The calculations used r2SCAN+D3(BJ) in the unnamed plane-wave code and cover 6 point defects in crystals that contain bromine. For each, the table gives the maximum gap near the Fermi level and maximum atomic spin moment. The calculations used structures that had previously been relaxed with PBE+D3(BJ).

| crystal | crystal structure | defect | max. gap near the Fermi level (eV) | max. spin moment of an atom (μB) |
|---|---|---|---|---|
| Nb2Br5Cl3 | Cm | Cl vacancy (site 2 of 3), cell of 29 atoms | 0.85 | 0.1 |
| Ta2Br5Cl3 | Cm | Br vacancy (site 2 of 3), cell of 29 atoms | 0.88 | 0.3 |
| NaLiNb2Br12 | Pc | S-doped, cell of 32 atoms | 1.12 | 0.3 |
| ZrHfBr8 | P2 | Te-doped, cell of 40 atoms | 1.12 | 0.4 |
| Cd2BrCl3 | P3m1 | O-doped, cell of 24 atoms | 2.25 | 0.9 |
| VBrCl | Cm | Cl-on-Br antisite, cell of 36 atoms | 2.26 | 2.4 |

On the whole, the maximum gap near the Fermi level and the maximum atomic spin moment rise together, with a larger maximum gap near the Fermi level mostly matching a larger maximum atomic spin moment. Across the table, the maximum gap near the Fermi level spans from 0.85 eV for the Cl vacancy in Nb2Br5Cl3 up to 2.26 eV for the Cl-on-Br antisite in VBrCl. Despite a similar maximum gap near the Fermi level, 2.25 eV for O-doped Cd2BrCl3 and 2.26 eV for the Cl-on-Br antisite in VBrCl, the two crystals differ clearly in maximum atomic spin moment: 0.9 μB against 2.4 μB.